The values of formation energy and mean nearest-neighbour distance below were calculated, not measured. They cover 15 crystals that contain molybdenum and were obtained with PBEsol in GPAW 26.7.0. No calculation was needed for the mean atomic mass. The formula gives it.

```
crystal	structure	formation energy (eV/atom)	mean nearest-neighbour distance (Å)	mean atomic mass (u)
W3Mo	Cmmm	0.003	2.72	161.87
WMo	Cmmm	0.000	2.72	139.90
ZrHfW2Mo2	Imm2	-0.148	2.81	138.22
HfTaMo2	P4/mmm	-0.081	2.79	137.84
PtMoGe	I4mm	-0.126	2.72	121.22
ZrHfMo4	F-43m	-0.152	2.81	108.92
Ru3Mo2	P-3m1	0.143	2.66	99.02
ZrMoSe5	I4mm	-0.236	2.40	83.15
Mo3AsP2	R32	-0.601	2.46	70.79
WMoSi4	Cmme	-0.519	2.59	65.36
CoMoSi	half-Heusler	-0.252	2.38	60.99
Co2NiMo2Si4	P3m1	-0.245	2.32	53.42
TiMoN	I4_1md	-0.955	2.04	52.61
RuMo3Si8	Cmmm	-0.237	2.48	51.13
VMoSi3Ge	Amm2	-0.453	2.59	50.63
```

Where the mean atomic mass is higher, the mean nearest-neighbour distance is usually larger too. CoMoSi and VMoSi3Ge go against the tendency. The mean atomic mass is higher for CoMoSi, at 60.99 u against 50.63 u. Its mean nearest-neighbour distance is still smaller, at 2.38 Å against 2.59 Å.